We run the unnamed code with HSEsol on 9 crystals that contain oxygen and report their calculated band gaps in the table. The structures come from a prior relaxation with r2SCAN+rVV10. Unlike the other columns, the mean atomic mass depends only on the formula.

```
crystal,band gap (eV),mean atomic mass (u)
CrH2O2 (Cmc2_1),2.43,17
CrClO (Pmmn),3.17,34
MoO3 (P2_1/m),3.25,36
HfTi2GeO8 (Pmm2),3.83,40
MgGe5O6 (Pmm2),1.20,40
MgGe4SnO6 (Pmm2),0.96,44
MgGe3Sn2O6 (Pmm2),1.33,48
MgGeSn4O6 (Pmm2),0.59,56
MgSn5O6 (Pmm2),0.45,59
```

- Where the mean atomic mass is higher, the band gap is usually smaller.
- HfTi2GeO8 and CrH2O2 run against this tendency: HfTi2GeO8 has the higher mean atomic mass of the two (40 u against 17 u), yet its band gap, 3.83 eV, is larger than that of CrH2O2, 2.43 eV.
- HfTi2GeO8 shows the largest band gap in the table (3.83 eV), while MgSn5O6 shows the smallest (0.45 eV).
- Averaged over the 5 crystals that contain magnesium, the band gap comes to 0.91 eV, against 3.17 eV for the rest.

Some of these crystals exist only on paper, and calculations like these do not reveal whether every one of them can be made.